# Crystals that contain strontium: calculated band gap and effective electron mass

For 10 crystals that contain strontium we collect here the band gap and effective electron mass, obtained from calculations with vdW-DF-cx in SIESTA. Before these calculations, all structures were relaxed with PBEsol. Unlike the other columns, the mean atomic mass is not calculated but read off from the formula.

| crystal | structure | band gap (eV) | mean atomic mass (u) | electron mass (mₑ) |
|---|---|---|---|---|
| Ba2SrTi3O9 | Pm | 2.047 | 43.3 | 0.66 |
| BaSrTi2O6 | Pm | 2.000 | 41.7 | 0.64 |
| Ba2SrHf3O9 | Pmm2 | 3.570 | 69.4 | 0.46 |
| Sr2ScBiO6 | C2/c | 1.785 | 52.5 | 0.53 |
| BaSrZr2O6 | I-42m | 3.497 | 50.3 | 0.69 |
| Sr2GaSbO6 | P4/mbm | 0.728 | 46.3 | 0.27 |
| Ba2SrSn3O9 | P4/mmm | 0.748 | 57.5 | 0.15 |
| Sr2GaSbO6 | P4/mcc | 1.069 | 46.3 | 0.29 |
| BaSr2Sn3O9 | P4/mmm | 0.880 | 54.2 | 0.17 |
| Ba2SrCaTi4O12 | I4/mmm | 1.807 | 39.3 | 0.55 |

Crystals with a larger effective electron mass mostly show a larger band gap too, even if a few do not follow this pattern. Compare BaSrTi2O6 with Ba2SrHf3O9. Although BaSrTi2O6 has the larger effective electron mass (0.64 mₑ versus 0.46 mₑ), its band gap of 2.000 eV is smaller than that of Ba2SrHf3O9, which is 3.570 eV. A useful split is between the 3 crystals that contain titanium and the others. The mean effective electron mass is 0.62 mₑ for the former and 0.37 mₑ for the latter.